# Distance to the site's neighbours and change in volume per atom in a set of point defects in crystals that contain silicon

We calculated the distance to the site's neighbours and change in volume per atom of 16 point defects in crystals that contain silicon with r2SCAN, using the unnamed plane-wave code. The results are summarized in the table.

```
crystal      crystal structure                                                                defect  mean distance to neighbours (Å)  change in volume (%)
BaPtSi3                   I4mm                                            Sr-doped, cell of 25 atoms                             3.34                −1.236
Ti4Si3Ge                  Fmmm                                                              8.33% As                             2.85                 1.881
HfSi2                     Cmcm                                            Ga-doped, cell of 30 atoms                             2.71                 0.360
Ni2Pt2Si3Ge               P4mm     Ga-doped, −2% biaxial strain in the (001) plane, cell of 32 atoms                             2.64                 0.373
Si5Ge5Pb2                 P3m1                                            Bi-doped, cell of 36 atoms                             2.62                 0.673
Ta2Si                   I4/mcm                                            Mn-doped, cell of 24 atoms                             2.57                 0.015
Si3Ge2SnC2                P3m1                                            Bi-doped, cell of 32 atoms                             2.56                 3.829
Si3Ge5Sn2                   C2                                            Ga-doped, cell of 30 atoms                             2.45                 0.564
SiGe                       R3m  Al-doped, +0.5% biaxial strain in the (0001) plane, cell of 32 atoms                             2.44                 0.341
Si2Ge3Sn                    Cm                                                               16.7% P                             2.42                −1.215
Si6Ge3Sn                  Imm2                                             P-doped, cell of 30 atoms                             2.37                −0.709
CoSi                 CsCl type                                            Mn-doped, cell of 32 atoms                             2.37                −0.455
CoPdIr2Si8                Cmmm                                            Fe-doped, cell of 24 atoms                             2.32                −2.519
Si2GeN4                     Pm                                                              12.5% Bi                             2.12                 2.261
SiSn6O8                  F-43m                                            Li-doped, cell of 30 atoms                             1.87                −4.103
Y2Si2O7                 P2_1/m                                            Ga-doped, cell of 44 atoms                             1.82                 1.029
```

There is no clear connection between the change in volume per atom and the distance to the site's neighbours of these crystals. The 9 crystals that contain germanium have a mean change in volume per atom of 0.889 %, while the others have a mean of −0.987 %. The crystals Sr-doped BaPtSi3 and Si2Ge3Sn with 16.7% P have nearly the same change in volume per atom (−1.236 % and −1.215 %), but clearly different values of the distance to the site's neighbours: 3.34 Å and 2.42 Å. Of all entries, Li-doped SiSn6O8 shows the smallest change in volume per atom, −4.103 %, while Bi-doped Si3Ge2SnC2 shows the largest, 3.829 %.